# Results for films with (110) faces: ionisation energy, minimum direct gap and surface energy

For 17 films with (110) faces I calculated the ionisation energy, minimum direct gap and surface energy with PBEsol, using GPAW 26.7.0. The results are in the table.

```
crystal,crystal structure,film,ionisation energy (eV),minimum direct gap (eV),surface energy (J/m²)
GaP(110),zinc blende,9.6 Å,5.32,1.60,0.93
InCuTe2(110),I-42d,6.6 Å,4.84,0.70,0.36
AlAs(110),zinc blende,18.2 Å,5.35,1.45,0.82
NaCl(110),rock salt,21.8 Å,6.24,4.40,0.35
BaSrBiCl(110),P4/mmm,13.2 Å,3.29,0.27,0.26
Cs2PtBr6(110),Fm-3m,3.8 Å,6.26,1.85,0.12
K3Sb(110),Fm-3m,5.9 Å,2.26,0.24,0.22
TaNO(110),C2/m,3.7 Å,6.41,2.40,0.89
Y2Si2O7(110),C2/m,10.7 Å,6.35,4.28,1.04
CaCl2(110),fluorite,7.0 Å,5.99,4.29,0.32
ScTaO4(110),I4_1md,7.1 Å,7.65,3.47,1.17
AlSb(110),zinc blende,8.7 Å,4.91,1.17,0.63
CaSe(110),rock salt,6.2 Å,4.00,1.17,0.94
Mg2Sn(110),antifluorite,9.5 Å,3.77,0.29,0.66
RbCl(110),CsCl type,8.2 Å,5.46,4.23,0.19
Cs2NaScI6(110),Fm-3m,12.6 Å,5.70,2.01,0.13
CdSe(110),zinc blende,12.9 Å,5.68,1.12,0.34
```

I could not see any clear link between the surface energy and the ionisation energy in these results. In terms of surface energy, ScTaO4(110) was at the top with 1.17 J/m² and Cs2PtBr6(110) at the bottom with 0.12 J/m².